## Table of outward shift of the neighbours, defect formation energy and maximum shift of a host atom for point defects in crystals that contain gallium

The calculations used MACE-MPA-0 as implemented in MACE 0.3.16. They were carried out for 9 point defects in crystals that contain gallium. The table gives the resulting outward shift of the neighbours, defect formation energy and maximum shift of a host atom.

| crystal | crystal structure | defect | mean outward shift of neighbours (Å) | defect formation energy (eV) | max. shift of a host atom (Å) |
|---|---|---|---|---|---|
| Zn2AlGa3O8 | R-3m | Al-on-Zn antisite, cell of 28 atoms | -0.1 | -2.5 | 0.15 |
| Ga5Sb2AsP2 | Cm | As-on-Sb antisite (site 1 of 2), cell of 30 atoms | -0.1 | -0.4 | 0.16 |
| Ga4InP5 | R3m | Ga vacancy (site 3 of 4), cell of 29 atoms | -0.1 | 3.0 | 0.17 |
| AlGaIn2S6 | R3 | Ga-on-In antisite (site 2 of 2), cell of 30 atoms | -0.1 | 0.1 | 0.12 |
| AlGaCu2S4 | I-4 | Cu vacancy (site 2 of 2), cell of 31 atoms | -0.1 | 0.5 | 0.09 |
| AlGaIn2O6 | Cm | O vacancy (next to 1 Al and 2 Ga), cell of 29 atoms | 0.0 | 4.6 | 0.28 |
| AlGaInAs3 | P3m1 | As-on-In antisite, cell of 24 atoms | 0.0 | 1.2 | 0.07 |
| AlGa3Sb2As2 | R3m | As-on-Ga antisite (next to 3 As and 1 Sb), cell of 32 atoms | 0.1 | 1.3 | 0.07 |
| MgGa2O4 | spinel | Ga vacancy, cell of 27 atoms | 0.2 | 9.2 | 0.25 |

The Ga vacancy in MgGa2O4 has the highest defect formation energy of the table, 9.2 eV. The Al-on-Zn antisite in Zn2AlGa3O8 has the lowest, -2.5 eV. Where the defect formation energy is higher, the outward shift of the neighbours is mostly larger too.

An exception appears with the Ga vacancy in Ga4InP5 and the As-on-In antisite in AlGaInAs3. With 3.0 eV, the Ga vacancy in Ga4InP5 has the higher defect formation energy, while the As-on-In antisite in AlGaInAs3 has 1.2 eV. The outward shift of the neighbours of the Ga vacancy in Ga4InP5, -0.1 Å, is smaller than the 0.0 Å of the As-on-In antisite in AlGaInAs3. The 6 crystals that contain aluminium have a mean defect formation energy of 0.9 eV. The others have a mean of 3.9 eV.

All defects are taken as neutral. Atoms are exchanged with the pure elements.